## Computed values of minimum direct gaps for crystals that contain nitrogen

Calculations with RPBE+D3 in VASP gave the minimum direct gaps of 7 crystals that contain nitrogen, which are collected in this table. All crystals were taken in structures that had already been relaxed with PBEsol. Unlike the other columns, the mean atomic mass followed directly from the chemical formula.

| crystal | mean atomic mass (u) | minimum direct gap (eV) |
|---|---|---|
| Sr2ZnN2 (I4/mmm) | 53.7 | 0.9 |
| Sr2HgN2 (I4/mmm) | 80.8 | 1.0 |
| Si3N4 (I-43d) | 20.0 | 4.3 |
| Si3N4 (P31c) | 20.0 | 4.8 |
| Si2N2O (Cmc2_1) | 20.0 | 5.2 |
| Si3Ge3N8 (C2) | 29.6 | 3.1 |
| Si3N4 (P6_3/m) | 20.0 | 4.6 |

Crystals with a larger minimum direct gap mostly had a lower mean atomic mass. One counterexample was Sr2HgN2, whose minimum direct gap of 1.0 eV was larger than that of Sr2ZnN2, at 0.9 eV. Its mean atomic mass, 80.8 u, was nevertheless higher than the 53.7 u found for Sr2ZnN2.